**Results for crystals of three elements: maximum atomic spin moment, degree of spin polarisation near the Fermi level and density of states near the Fermi level**

For 12 crystals of three elements, the table gives the maximum atomic spin moment, degree of spin polarisation near the Fermi level and density of states near the Fermi level as calculated with PBEsol. The calculations were run in GPAW. The crystal structures used here were relaxed beforehand with PBE+D3(BJ). No calculation is involved in the mean atomic mass, which is obtained from the formula.

\begin{tabular}{lrrrr}
\hline
crystal & max. spin moment of an atom (μB) & degree of spin polarisation (\%) & mean atomic mass (u) & DOS within 0.2 eV of the Fermi level (states/eV per atom) \\
\hline
ReWSe4 (P-6m2) & 0.18 & 5.7 & 114.32 & 0.57 \\
ReMo2S6 (P3m1) & 0.18 & 8.0 & 63.39 & 0.42 \\
VCrS4 (P-6m2) & 0.22 & 9.5 & 38.53 & 0.47 \\
TaFeS4 (P-6m2) & 1.42 & 14.9 & 60.84 & 0.64 \\
V2SeS3 (P3m1) & 0.56 & 19.5 & 46.17 & 0.65 \\
VWS4 (P-6m2) & 0.40 & 22.7 & 60.50 & 0.42 \\
VMoS4 (P-6m2) & 0.41 & 22.9 & 45.86 & 0.43 \\
VBiTe4 (P-6m2) & 0.73 & 23.9 & 128.39 & 0.62 \\
VNiS4 (P-6m2) & 0.26 & 24.3 & 39.65 & 0.61 \\
VBiS4 (P-6m2) & 0.69 & 27.1 & 64.69 & 0.72 \\
FeSbS4 (P-6m2) & 1.69 & 35.7 & 50.97 & 0.52 \\
HfVSe4 (C2/m) & 1.13 & 68.1 & 90.89 & 0.52 \\
\hline
\end{tabular}

In this table, a higher degree of spin polarisation near the Fermi level mostly goes along with a larger maximum atomic spin moment. One exception is VNiS4 compared with TaFeS4: its degree of spin polarisation near the Fermi level is higher, 24.3 % against 14.9 %, but its maximum atomic spin moment of 0.26 μB is smaller than the 1.42 μB of TaFeS4. The degree of spin polarisation near the Fermi level does not move in a single direction along the series VCrS4 9.5 %, VMoS4 22.9 %, VWS4 22.7 %. In this series, one element moves down a group while the rest stay the same.